## Films that contain scandium: electron affinity, ionisation energy and minimum direct gap

Calculated values of electron affinity, ionisation energy and minimum direct gap are given for 11 films that contain scandium. The calculations used PBEsol in GPAW 26.7.0. The geometries used were relaxed with PBE in advance.

| crystal | crystal structure | film | electron affinity (eV) | ionisation energy (eV) | minimum direct gap (eV) |
|---|---|---|---|---|---|
| ScAlInN3(100) | – | 10 Å, Sc at the surface | 2.1 | 3.51 | 1.43 |
| La2YSc3In3N9(010) | – | 7 Å, La at the surface | 2.3 | 3.43 | 1.40 |
| ScAlN2(110) | P4/mmm | 8.7 Å | 2.4 | 3.74 | 1.32 |
| ScInN2(11-20) | – | 7 Å, Sc at the surface | 2.5 | 3.81 | 1.36 |
| ScN(001) | rock salt | 4.5 Å | 3.0 | 3.44 | 0.44 |
| YScInN3(110) | I4mm | 7.1 Å | 3.1 | 3.82 | 0.73 |
| ScGaO3(100) | C2/m | 6.3 Å | 3.2 | 6.69 | 3.54 |
| Sc3Al2InN6(11-20) | – | 9 Å, In at the surface | 3.3 | 3.82 | 0.59 |
| ScGaN2(10-10) | R-3m | 3.6 Å | 3.7 | 4.34 | 1.15 |
| ScAl2Ga3N6(10-10) | P31m | 9.8 Å | 3.8 | 6.02 | 2.21 |
| Sc2GeTe4(100) | I-4m2 | 5.9 Å | 4.2 | 5.07 | 1.27 |

On the whole, the ionisation energy rises with the electron affinity. ScN(001) and ScAlN2(110) run against this: ScN(001) has the larger electron affinity (3.0 eV against 2.4 eV), yet its ionisation energy is lower, 3.44 eV against 3.74 eV. ScGaN2(10-10) and ScGaO3(100) also run against the tendency. The electron affinity of ScGaN2(10-10) is larger (3.7 eV versus 3.2 eV), but its ionisation energy is lower than that of ScGaO3(100) (4.34 eV versus 6.69 eV). The electron affinity of Sc2GeTe4(100) is the largest in the table, at 4.2 eV, and that of ScAlInN3(100) the smallest, at 2.1 eV. The 5 crystals that contain indium have a mean electron affinity of 2.7 eV, against 3.4 eV for the others.